Each row of the table is one of 9 point defects in crystals that contain oxygen, and the columns give the substitution energy, maximum atomic spin moment and distance to the site's neighbours. These values were obtained by calculation with PBEsol in the unnamed plane-wave code.

```
crystal    crystal structure                      defect  substitution energy (eV)  max. spin moment of an atom (μB)  mean distance to neighbours (Å)
Y2TaNbO8                  C2   P-doped, cell of 24 atoms                       7.5                             0.337                           2.3875
ZrO2                P4_2/nmc  Cd-doped, cell of 48 atoms                      11.1                             0.186                           2.1888
LaCoO3                  R-3c  Ni-doped, cell of 40 atoms                       0.4                             1.050                           1.9448
Sr2ZrHfO6               I4/m   N-doped, cell of 40 atoms                       5.7                             0.509                           2.1180
KNa2AsO4               I-42m  Sn-doped, cell of 32 atoms                       3.5                             0.166                           1.9616
Mg2ZnO3                 P2/m  Au-doped, cell of 48 atoms                       4.9                             0.406                           2.2822
GeO2                  P3_121  Mn-doped, cell of 27 atoms                       1.4                             2.293                           1.7571
Ta3VO10                 Amm2  Mo-doped, cell of 42 atoms                       2.6                             0.519                           1.8659
VO2                 P4_2/mnm  Mo-doped, cell of 24 atoms                       1.5                             0.958                           1.9473
```

There is a tendency here, though not a strict law. A higher substitution energy generally goes with a larger distance to the site's neighbours. The trend breaks for Cd-doped ZrO2 and P-doped Y2TaNbO8: Cd-doped ZrO2 has a higher substitution energy (11.1 eV, against 7.5 eV for P-doped Y2TaNbO8), but the distance to the site's neighbours of Cd-doped ZrO2 is smaller, at 2.1888 Å against 2.3875 Å. Start by finding the ends of the range. P-doped Y2TaNbO8 has the largest distance to the site's neighbours in the table, 2.3875 Å, and Mn-doped GeO2 has the smallest distance to the site's neighbours, 1.7571 Å.